# How crystals of space group P-31m compare: elastic constant C11, Poisson's ratio and Debye temperature

MACE was used to compute the elastic constant C11, Poisson's ratio and Debye temperature of 10 crystals of space group P-31m with MACE-MPA-0. The table collects the results.

| crystal | C11 (GPa) | Poisson's ratio | elastic Debye temperature (K) |
|---|---|---|---|
| Zn2Al7 | 102 | 0.377 | 314.3 |
| PbSb2O6 | 203 | 0.289 | 342.6 |
| LiInPb2O6 | 216 | 0.306 | 362.5 |
| LiGaPb2O6 | 229 | 0.316 | 378.7 |
| LiScPb2O6 | 227 | 0.290 | 409.2 |
| LiAlPb2O6 | 244 | 0.301 | 412.8 |
| Ni2Ir7 | 635 | 0.288 | 412.9 |
| SrAs2O6 | 260 | 0.282 | 486.1 |
| Mn2FeC6N6 | 109 | 0.285 | 539.4 |
| Ti6NO2 | 303 | 0.275 | 639.1 |

Sort the crystals by Poisson's ratio, and the Debye temperature mostly falls as you go. The tendency does not hold for LiGaPb2O6 and PbSb2O6. With 0.316 against 0.289, LiGaPb2O6 has the higher Poisson's ratio, but with 378.7 K against 342.6 K, its Debye temperature is higher. The Poisson's ratio moves up and down in the series LiAlPb2O6 0.301, LiGaPb2O6 0.316, LiInPb2O6 0.306, even though each step only replaces one element with the next one down the same group. PbSb2O6 and Mn2FeC6N6 have nearly the same Poisson's ratio, 0.289 and 0.285. Their Debye temperature differs clearly, though: 342.6 K against 539.4 K. The Poisson's ratio ranges from 0.275 for Ti6NO2 up to 0.377 for Zn2Al7.